Calculated maximum shift of a host atom and defect formation energy of point defects in crystals that contain tellurium

Calculations with rVV10 in the unnamed plane-wave code gave the maximum shift of a host atom and defect formation energy of 14 point defects in crystals that contain tellurium. These values are collected in the table.

```
crystal	crystal structure	defect	max. shift of a host atom (Å)	defect formation energy (eV)
Sn3Te4	R-3m	Ne interstitial, cell of 29 atoms	0.2	0.63
Ge2As2Te5	P-3m1	Te-on-Ge antisite, cell of 36 atoms	0.1	1.05
Mo4Te5Se3	Cm	Mo vacancy (site 4 of 4), cell of 23 atoms	0.5	3.48
GeSb2Te2Se2	R3m	Te vacancy (6-fold site), cell of 27 atoms	0.5	1.53
ScGe2SbTe5	P3m1	Te vacancy (next to 6 Ge), cell of 35 atoms	0.2	2.37
GaGe2SbTe5	P3m1	Sb-on-Ge antisite (site 1 of 2), cell of 36 atoms	0.2	-0.08
W2TeSe3	Imm2	W-on-Te antisite, cell of 24 atoms	0.2	4.46
W4Te7Se	P3m1	Te vacancy (site 6 of 7), cell of 35 atoms	0.3	2.46
WMo3Te4S4	P3m1	Te vacancy (site 3 of 4), cell of 35 atoms	0.2	1.53
GaAuSb2Te5	P3m1	Te vacancy (site 4 of 5), cell of 35 atoms	0.3	1.25
Hf5Te3Se7	P3m1	Se vacancy (site 7 of 7), cell of 59 atoms	0.1	3.86
Hf2TeSeS2	P3m1	Li interstitial, cell of 25 atoms	0.2	-1.23
NbWTe2Se2	P-6m2	Te-on-Se antisite, cell of 24 atoms	0.1	0.61
Ge2SnSb2Te6	R3m	Sb interstitial, cell of 34 atoms	0.6	1.90
```

In defect formation energy, the W-on-Te antisite in W2TeSe3 leads the table with 4.46 eV. The Li interstitial in Hf2TeSeS2 comes last with -1.23 eV. The maximum shift of a host atom and the defect formation energy are not clearly related here.